This table lists the mean nearest-neighbour distance and Young's modulus of 11 crystals of space group Cm that contain tellurium, calculated with PET-MAD-S 1.6+D3(BJ) in UPET 0.3.1.

| crystal | mean nearest-neighbour distance (Å) | Young's modulus (GPa) |
|---|---|---|
| Zn3TeSeS | 2.40 | 76 |
| Mo4TeSe4S3 | 2.47 | 72 |
| Ga6TeSe3S2 | 2.43 | 48 |
| Sb6Te4Se4S | 2.86 | 46 |
| BiSb3Te3Se3 | 2.86 | 45 |
| InBiSb4Te9 | 2.99 | 43 |
| Ga3In3Te2Se4 | 2.55 | 41 |
| Bi2Sb4Te7Se2 | 2.96 | 41 |
| Bi4Sb2Te9 | 3.06 | 40 |
| Cd6TeSe2S3 | 2.58 | 39 |
| In2BiSbTe6 | 2.96 | 35 |

As a tendency, the Young's modulus is lower for crystals whose mean nearest-neighbour distance is larger. The tendency does not hold for InBiSb4Te9 and Cd6TeSe2S3. Although the mean nearest-neighbour distance of InBiSb4Te9 is larger (2.99 Å compared with 2.58 Å), its Young's modulus, 43 GPa, is higher than that of Cd6TeSe2S3, 39 GPa.

Another exception is found for Sb6Te4Se4S and Ga3In3Te2Se4. Of the two, Sb6Te4Se4S has the larger mean nearest-neighbour distance, at 2.86 Å against 2.55 Å, while its Young's modulus (46 GPa) is higher than that of Ga3In3Te2Se4 (41 GPa). Within the table, the mean nearest-neighbour distance is largest for Bi4Sb2Te9, at 3.06 Å, and smallest for Zn3TeSeS, at 2.40 Å.